## Calculated electron affinity, band gap and ionisation energy of films with (110) faces

The values in the table come from PBE+D3 calculations in Quantum ESPRESSO 7.5 and give the electron affinity, band gap and ionisation energy of 7 films with (110) faces. A relaxation with PBE provides the crystal structures used here.

```
crystal	crystal structure	film	electron affinity (eV)	band gap (eV)	ionisation energy (eV)
SrCa2BiP(110)	–	9 Å, Bi at the surface	3.40	0.2	3.57
BAs(110)	zinc blende	15.3 Å	4.76	0.3	5.08
AlCuS2(110)	I-42d	3.8 Å	3.31	2.6	5.91
InP(110)	zinc blende	8.4 Å	4.03	1.2	5.24
NaCl(110)	rock salt	6.0 Å	2.08	4.0	6.09
Sr3Ca6BiSb2P3(110)	–	9 Å, Sb at the surface	3.23	0.3	3.56
In2SbP(110)	–	9 Å, P at the surface	4.41	0.5	4.87
```

The band gap is largest for NaCl(110), at 4.0 eV, and smallest for SrCa2BiP(110), at 0.2 eV. Where the ionisation energy is higher, the band gap is mostly larger too. SrCa2BiP(110) and Sr3Ca6BiSb2P3(110) go against this tendency: SrCa2BiP(110) has the higher ionisation energy (3.57 eV against 3.56 eV), yet its band gap is smaller (0.2 eV against 0.3 eV).